### Table of effective hole mass and band gap for crystals that contain scandium

All values in the table were calculated with PBE in SIESTA 5.4.2 and give the effective hole mass and band gap of 12 crystals that contain scandium.

```
crystal                hole mass (mₑ)  band gap (eV)
Sc5GaN6 (P-6m2)                  0.30          1.014
YSc2InN4 (Cmme)                  0.31          0.750
ScNiSb (half-Heusler)            0.35          0.314
Y2Sc3Al3N8 (Pmm2)                0.38          0.502
Sc7InN8 (P2/m)                   0.42          0.382
Sc3Ga2InN6 (C2)                  0.45          1.672
YSc2In2N5 (Immm)                 0.47          1.009
Li2ScSbS4 (C2/m)                 0.58          1.224
Sc2GaH9 (P-3m1)                  0.67          1.970
Sc2AlGaO6 (P-6m2)                1.16          2.901
Na3ScBr4F2 (I4/mmm)              2.67          3.412
ScInSi2O7 (C2/c)                 2.72          3.234
```

The band gap ranges from 0.314 eV for ScNiSb to 3.412 eV for Na3ScBr4F2. A larger effective hole mass mostly goes with a larger band gap. Against this tendency, Sc7InN8 has a larger effective hole mass than Sc5GaN6 (0.42 mₑ and 0.30 mₑ) and still a smaller band gap (0.382 eV and 1.014 eV).

Band gaps calculated with PBE are usually smaller than measured ones.